**On the band gap and formation energy of crystals of space group P31m that contain sulfur**

For 9 crystals of space group P31m that contain sulfur, the band gap and formation energy were calculated with PBE in VASP, and the results are collected in the following table. It should be borne in mind that the mean atomic mass is determined by the chemical formula alone and was not calculated.

```json
[
  {"crystal": "Mg3Cd3SeS5", "band gap (eV)": 1.7, "formation energy (eV/atom)": -1.0096, "mean atomic mass (u)": 54},
  {"crystal": "ZnCd5S6", "band gap (eV)": 1.2, "formation energy (eV/atom)": -0.6579, "mean atomic mass (u)": 68},
  {"crystal": "Mg3Cd3Te2SeS3", "band gap (eV)": 1.0, "formation energy (eV/atom)": -0.8327, "mean atomic mass (u)": 70},
  {"crystal": "Cd6TeSe2S3", "band gap (eV)": 0.5, "formation energy (eV/atom)": -0.5797, "mean atomic mass (u)": 88},
  {"crystal": "Zn6Te3Se2S", "band gap (eV)": 0.4, "formation energy (eV/atom)": -0.5552, "mean atomic mass (u)": 80},
  {"crystal": "Zn6Te3SeS2", "band gap (eV)": 0.3, "formation energy (eV/atom)": -0.5552, "mean atomic mass (u)": 77},
  {"crystal": "Cd3Hg3Te2SeS3", "band gap (eV)": 0.0, "formation energy (eV/atom)": -0.3411, "mean atomic mass (u)": 114},
  {"crystal": "Cd3Hg3TeSe2S3", "band gap (eV)": 0.0, "formation energy (eV/atom)": -0.3665, "mean atomic mass (u)": 110},
  {"crystal": "Li4CS6O", "band gap (eV)": 0.0, "formation energy (eV/atom)": -0.4544, "mean atomic mass (u)": 21}
]
```

The mean band gap is 0.4 eV among the 6 crystals that contain tellurium and 1.0 eV among the remaining ones. The band gap and the formation energy are broadly related in the opposite sense, a larger band gap usually going with a lower formation energy. The tendency does not hold for ZnCd5S6 and Mg3Cd3Te2SeS3. Here ZnCd5S6 has the larger band gap (1.2 eV, against 1.0 eV for Mg3Cd3Te2SeS3), but its formation energy, -0.6579 eV/atom, is higher than the -0.8327 eV/atom found for Mg3Cd3Te2SeS3.